## The mean nearest-neighbour distance, density and formation energy of crystals that contain magnesium

This table gives calculated mean nearest-neighbour distance, density and formation energy for 19 crystals that contain magnesium. The method is PET-OMAD-S, and the program is UPET. The mean atomic mass in the table follows from the formula alone and needs no calculation.

```
crystal	structure	mean nearest-neighbour distance (Å)	mean atomic mass (u)	density (g/cm³)	formation energy (eV/atom)
MgAgHgSn	F-43m	3.00	112.87	9.0	-0.07
MgHg2Te3	P3m1	2.81	134.71	6.5	-0.36
Mg6Se5S	P-62m	2.67	47.73	4.0	-1.29
Mg5TeSe4	I4/m	2.68	56.50	4.4	-1.16
MgZrH6	R-3m	1.96	15.20	3.7	-0.28
Mg3Cu3P4	P-43m	2.40	38.74	3.7	-0.19
K2Mg5Sn3	I4/mmm	3.07	55.59	3.2	-0.24
Mg8Si3Ge	Pm-3m	2.74	29.28	2.3	-0.19
Mg3ZnSe2S2	I4/mmm	2.63	45.04	4.1	-1.13
Mg2AlIn3S8	R-3m	2.47	48.32	3.8	-0.94
MgZnCd2	Heusler	2.91	78.63	6.9	0.00
MgBe3Se4	P-43m	2.29	45.90	4.0	-0.84
LuMgAgB6	Amm2	2.02	41.33	6.8	-0.08
MgHgTe2	R3m	2.80	120.02	5.9	-0.47
Mg4Tl3Ag	Im-3m	3.06	102.28	7.7	-0.08
MgAl2S4	spinel	2.41	29.50	2.6	-1.23
Sr3MgSe4	Pm-3m	3.03	75.38	4.5	-1.78
Mg4GaSb	R-3m	2.74	48.12	3.3	-0.24
MgSiP2	Pna2_1	2.31	28.58	2.3	-0.41
```

As a rule, though not without exceptions, a higher mean atomic mass goes with a larger mean nearest-neighbour distance in this table. The tendency does not hold for MgHgTe2 and K2Mg5Sn3. The mean atomic mass of MgHgTe2 is higher (120.02 u against 55.59 u), but its mean nearest-neighbour distance is smaller (2.80 Å against 3.07 Å). The largest mean nearest-neighbour distance belongs to K2Mg5Sn3 (3.07 Å), the smallest mean nearest-neighbour distance to MgZrH6 (1.96 Å).